Calculated shear modulus, bulk modulus and mean nearest-neighbour distance for crystals that contain fluorine

I ran SevenNet-0+D3(BJ) calculations in SevenNet for 6 crystals that contain fluorine and collected their shear modulus, bulk modulus and mean nearest-neighbour distance in the table below.

```
crystal	structure	shear modulus (GPa)	bulk modulus (GPa)	mean nearest-neighbour distance (Å)
PH2C8SF3	P-1	6.91	17.18	1.348
TaSbF8	P2/m	15.64	25.14	1.960
LiLuF4	P2/c	20.12	91.00	1.972
SbI3F8	P-1	3.11	8.45	2.009
SbI3Cl2F6	P-1	3.27	8.58	2.096
CsNaF2	R-3m	15.27	31.18	2.595
```

As a rule in this table, a higher bulk modulus goes together with a higher shear modulus. One pair that does not fit is CsNaF2 (bulk modulus 31.18 GPa, shear modulus 15.27 GPa) and TaSbF8 (bulk modulus 25.14 GPa, shear modulus 15.64 GPa). The bulk modulus of CsNaF2 is higher, and still its shear modulus is lower.